## Computed defect formation energy, maximum shift of a host atom and outward shift of the neighbours for point defects in crystals that contain niobium

The following table presents calculated values of the defect formation energy, maximum shift of a host atom and outward shift of the neighbours for 12 point defects in crystals that contain niobium. The calculations were performed in Quantum ESPRESSO with PBEsol.

```
crystal      crystal structure                                       defect  defect formation energy (eV)  max. shift of a host atom (Å)  mean outward shift of neighbours (Å)
NbMo2                CdI2 type          Mo-on-Nb antisite, cell of 27 atoms                          -0.1                           0.03                                -0.018
RbNbO3                    Amm2   O vacancy (next to 1 Nb), cell of 29 atoms                           5.1                           0.39                                 0.353
NbGe2                   P6_222          Nb-on-Ge antisite, cell of 27 atoms                           0.9                           0.10                                 0.015
Ti2TaNbC4                  R3m          Ti-on-Nb antisite, cell of 32 atoms                          -0.8                           0.03                                -0.024
NbRe3Te4S4                 R3m  Te vacancy (next to 3 Re), cell of 23 atoms                           2.7                           0.07                                 0.010
Ta2NbIr                Heusler          Ir-on-Nb antisite, cell of 32 atoms                           0.4                           0.02                                -0.004
TaNb3Al4O16               Immm   Al vacancy (site 2 of 2), cell of 23 atoms                          12.3                           0.33                                 0.206
K2TaNbO6                P4/mmm                  K vacancy, cell of 29 atoms                           4.5                           0.09                                 0.023
K3Ta2NbO9               P4/mmm    K vacancy (site 2 of 2), cell of 29 atoms                           4.5                           0.04                                 0.020
NbW2CN2                  P-6m2                  W vacancy, cell of 23 atoms                           3.1                           0.11                                 0.055
LiNbO3                     R3c                 Nb vacancy, cell of 39 atoms                          17.5                           0.64                                 0.311
NbCr2              cubic Laves                 Nb vacancy, cell of 23 atoms                           4.3                           0.08                                -0.038
```

The highest defect formation energy in the table belongs to the Nb vacancy in LiNbO3, at 17.5 eV, while the lowest is that of the Ti-on-Nb antisite in Ti2TaNbC4, at -0.8 eV. As a general tendency, rather than a rule, the crystals with a higher defect formation energy are also those with a larger maximum shift of a host atom.

The K vacancy in K3Ta2NbO9 departs from this tendency: its defect formation energy is higher than that of the Nb-on-Ge antisite in NbGe2 (4.5 eV against 0.9 eV), yet its maximum shift of a host atom is smaller (0.04 Å against 0.10 Å). Another case of this kind concerns the K vacancy in K2TaNbO6 and the W vacancy in NbW2CN2. Of the two, the K vacancy in K2TaNbO6 has the higher defect formation energy, 4.5 eV as opposed to 3.1 eV, whereas its maximum shift of a host atom is smaller: 0.09 Å against 0.11 Å for the W vacancy in NbW2CN2. The mean defect formation energy is 8.8 eV for the 5 crystals that contain oxygen and 1.5 eV for those that do not.

Each defect is taken to be neutral, and its energy is calculated for the exchange of atoms with the pure elements.